**Computed densities of states near the Fermi level for a set of crystals that contain indium**

For 14 crystals that contain indium, the densities of states near the Fermi level were determined by calculation. The method was PBE and the code was FLEUR. The calculations employ structures relaxed in advance with PBEsol. Unlike the other columns, the mean atomic mass is determined by the formula and not by calculation.

```json
[
  {"crystal": "La2In", "structure": "P6_3/mmc", "DOS within 0.2 eV of the Fermi level (states/eV per atom)": 1.47, "mean atomic mass (u)": 130.9},
  {"crystal": "BaIn2CoAg", "structure": "I4mm", "DOS within 0.2 eV of the Fermi level (states/eV per atom)": 0.94, "mean atomic mass (u)": 106.8},
  {"crystal": "LaIn2Ni", "structure": "Cmmm", "DOS within 0.2 eV of the Fermi level (states/eV per atom)": 0.71, "mean atomic mass (u)": 106.8},
  {"crystal": "BaIn2AgRh", "structure": "I4mm", "DOS within 0.2 eV of the Fermi level (states/eV per atom)": 0.60, "mean atomic mass (u)": 115.5},
  {"crystal": "InSb", "structure": "CsCl type", "DOS within 0.2 eV of the Fermi level (states/eV per atom)": 0.58, "mean atomic mass (u)": 118.3},
  {"crystal": "In2Ni3Ag", "structure": "P-6m2", "DOS within 0.2 eV of the Fermi level (states/eV per atom)": 0.57, "mean atomic mass (u)": 85.6},
  {"crystal": "Ti2InN", "structure": "P6_3/mmc", "DOS within 0.2 eV of the Fermi level (states/eV per atom)": 0.57, "mean atomic mass (u)": 56.1},
  {"crystal": "InGe", "structure": "CsCl type", "DOS within 0.2 eV of the Fermi level (states/eV per atom)": 0.49, "mean atomic mass (u)": 93.7},
  {"crystal": "In4AuPd3", "structure": "P3m1", "DOS within 0.2 eV of the Fermi level (states/eV per atom)": 0.41, "mean atomic mass (u)": 121.9},
  {"crystal": "GaIn", "structure": "CsCl type", "DOS within 0.2 eV of the Fermi level (states/eV per atom)": 0.41, "mean atomic mass (u)": 92.3},
  {"crystal": "GaInPt", "structure": "half-Heusler", "DOS within 0.2 eV of the Fermi level (states/eV per atom)": 0.38, "mean atomic mass (u)": 126.5},
  {"crystal": "InCu2Au", "structure": "P-3m1", "DOS within 0.2 eV of the Fermi level (states/eV per atom)": 0.30, "mean atomic mass (u)": 109.7},
  {"crystal": "In4Sb3P", "structure": "P3m1", "DOS within 0.2 eV of the Fermi level (states/eV per atom)": 0.05, "mean atomic mass (u)": 106.9},
  {"crystal": "In4Sb3As", "structure": "P3m1", "DOS within 0.2 eV of the Fermi level (states/eV per atom)": 0.04, "mean atomic mass (u)": 112.4}
]
```

Across the table, the density of states near the Fermi level spans from 0.04 states/eV per atom in In4Sb3As up to 1.47 states/eV per atom in La2In. No clear relationship between the mean atomic mass and the density of states near the Fermi level emerges from this table. The mean density of states near the Fermi level is 0.22 states/eV per atom for the 3 crystals that contain antimony and 0.62 states/eV per atom for all others.